Formation energy, mean nearest-neighbour distance and band gap of crystals that contain magnesium

9 crystals that contain magnesium, formation energy, mean nearest-neighbour distance and band gap. All values calculated with vdW-DF-cx in SIESTA.

```
crystal        structure  formation energy (eV/atom)  mean nearest-neighbour distance (Å)  band gap (eV)
K2MgF4            I4/mmm                       -3.32                               2.1993           6.62
NaLaMgMoO6         F-43m                       -2.79                               2.0904           1.84
Mg4SiSnO8          F-43m                       -2.62                               1.8951           2.88
MgSnO2            P2_1/m                       -1.92                               2.0669           1.76
MgSn3O4             P4mm                       -1.70                               2.1671           0.98
MgZnSeS             P3m1                       -1.09                               2.4162           2.08
MgSiAs2           Pna2_1                       -0.29                               2.4331           1.54
Mg2Sn       antifluorite                       -0.21                               2.9455           0.00
LaMg3              Fm-3m                       -0.12                               3.2350           0.00
```

Formation energy and mean nearest-neighbour distance tend to rise together: where formation energy is higher, mean nearest-neighbour distance is mostly larger. One exception: MgSnO2, with formation energy -1.92 eV/atom, has a mean nearest-neighbour distance of 2.0669 Å, while K2MgF4, with formation energy -3.32 eV/atom, has 2.1993 Å. So MgSnO2 has the higher formation energy but its mean nearest-neighbour distance is smaller. Mean nearest-neighbour distance: maximum 3.2350 Å (LaMg3), minimum 1.8951 Å (Mg4SiSnO8).